Below are the Fermi velocity, density of states near the Fermi level and mean nearest-neighbour distance of 7 crystals that contain lithium, as calculated using r2SCAN+rVV10 in VASP.

| crystal | structure | mean Fermi velocity (×10⁵ m/s) | DOS within 0.2 eV of the Fermi level (states/eV per atom) | mean nearest-neighbour distance (Å) |
|---|---|---|---|---|
| LiIn2Pt | Heusler | 12.068 | 0.2 | 2.826 |
| Li2AlAg | Heusler | 11.130 | 0.3 | 2.689 |
| LiZn | Fd-3m | 10.654 | 0.3 | 2.634 |
| Li2GaRh | F-43m | 8.250 | 0.3 | 2.564 |
| Li2GaPt | F-43m | 9.113 | 0.3 | 2.593 |
| LiCo2Ge | Heusler | 5.198 | 0.4 | 2.396 |
| LiInSn | half-Heusler | 11.518 | 0.4 | 2.798 |

The mean nearest-neighbour distance ranges from 2.396 Å for LiCo2Ge to 2.826 Å for LiIn2Pt. If the table is sorted by Fermi velocity, it is also sorted by mean nearest-neighbour distance, and this holds for every entry.